For each of 8 crystals that contain gallium, the workflow calculated the mean nearest-neighbour distance, effective hole mass and band gap with rSCAN, using GPAW. The results are collected in the following table.

```
crystal	structure	mean nearest-neighbour distance (Å)	hole mass (mₑ)	band gap (eV)
ScAl2GaN4	P3m1	1.92	0.752	3.4
Ga2CS	P3m1	2.08	0.342	1.5
Al2GaP3	I-4m2	2.37	0.315	1.9
GaB5As6	Pmm2	2.10	0.273	0.6
ZnGa2Te4	I-4	2.64	0.251	1.5
Al5GaAs6	Pmm2	2.46	0.241	1.8
GaBSbP	P3m1	2.16	0.234	0.9
AlGa2As2P	I-4m2	2.42	0.202	1.8
```

Across the table, crystals with a larger mean nearest-neighbour distance mostly have a smaller effective hole mass, although the link is not strict. Not every pair fits the tendency. The mean nearest-neighbour distance of ZnGa2Te4 (2.64 Å) is larger than that of GaBSbP (2.16 Å), but the effective hole mass of ZnGa2Te4, 0.251 mₑ, is larger than the 0.234 mₑ found for GaBSbP.

Whether every crystal listed here can actually be made is not something these calculations reveal, and some are known only as hypothetical structures.